Here we compare 13 crystals of three elements by their formation energy, density of states near the Fermi level and mean nearest-neighbour distance. The values are not measured but calculated, with HSE06 in the unnamed code.

| crystal | structure | formation energy (eV/atom) | DOS within 0.2 eV of the Fermi level (states/eV per atom) | mean nearest-neighbour distance (Å) |
|---|---|---|---|---|
| CoNiO2 | R-3m | -1.158 | 0.08 | 1.83 |
| V4C3O | Cmmm | -0.912 | 0.27 | 2.01 |
| Ti3PO2 | P-3m1 | -1.798 | 0.57 | 2.20 |
| NiIrSi2 | Pmc2_1 | -0.697 | 0.22 | 2.32 |
| Nb2AlN | R-3m | -0.677 | 0.51 | 2.35 |
| Hf2GaC | P6_3/mmc | -0.865 | 0.22 | 2.44 |
| Pt4SiGe | P4/mmm | -0.711 | 0.20 | 2.47 |
| RuMoGe | P-6m2 | -0.194 | 0.25 | 2.55 |
| W6Si2Ge | P-62m | 0.129 | 0.36 | 2.56 |
| SrIrGe3 | I4mm | -0.578 | 0.27 | 2.60 |
| HfTi3Ge2 | I4mm | -0.657 | 0.72 | 2.68 |
| MgScAg2 | Heusler | -0.268 | 0.55 | 2.92 |
| Y3Zn2Ag | P4/mmm | -0.384 | 0.67 | 3.11 |

Crystals with a higher formation energy mostly have a larger mean nearest-neighbour distance as well. Not every pair fits, however. For RuMoGe and HfTi3Ge2 the formation energy is -0.194 eV/atom and -0.657 eV/atom, and the mean nearest-neighbour distance is 2.55 Å and 2.68 Å, so the higher formation energy here goes with the smaller mean nearest-neighbour distance. The mean nearest-neighbour distance ranges from 1.83 Å for CoNiO2 to 3.11 Å for Y3Zn2Ag.